For 8 point defects in crystals that contain cobalt, the density of states near the Fermi level and distance to the site's neighbours were calculated with the unnamed code at the r2SCAN+SOC level and are given in the table.

```
crystal    crystal structure                      defect  DOS within 0.4 eV of the Fermi level (states/eV per atom)  mean distance to neighbours (Å)
CoSi2               fluorite  Ga-doped, cell of 24 atoms                                                       0.37                            2.362
VCo2WSi2              Pmc2_1                      25% Ni                                                       0.66                            2.584
Hf4Co7Ge6              Im-3m                    7.14% Ni                                                       0.51                            2.499
Zr6In2Co               P-62m  Hf-doped, cell of 27 atoms                                                       1.06                            3.214
AlCo               CsCl type  Pb-doped, cell of 32 atoms                                                       0.55                            2.535
Ti4Co7Ge6              Im-3m                    8.33% Sb                                                       0.78                            2.477
AlCo2Si2               P-3m1  Sn-doped, cell of 45 atoms                                                       0.31                            2.441
TaCo3             Cu3Au type   W-doped, cell of 32 atoms                                                       0.78                            2.515
```

There is a tendency for the density of states near the Fermi level to be higher in crystals whose distance to the site's neighbours is larger. One exception is Pb-doped AlCo. Its distance to the site's neighbours is larger than that of Ti4Co7Ge6 with 8.33% Sb (2.535 Å against 2.477 Å), but its density of states near the Fermi level, 0.55 states/eV per atom, is lower than that of Ti4Co7Ge6 with 8.33% Sb, 0.78 states/eV per atom. The density of states near the Fermi level is highest for Hf-doped Zr6In2Co (1.06 states/eV per atom) and lowest for Sn-doped AlCo2Si2 (0.31 states/eV per atom).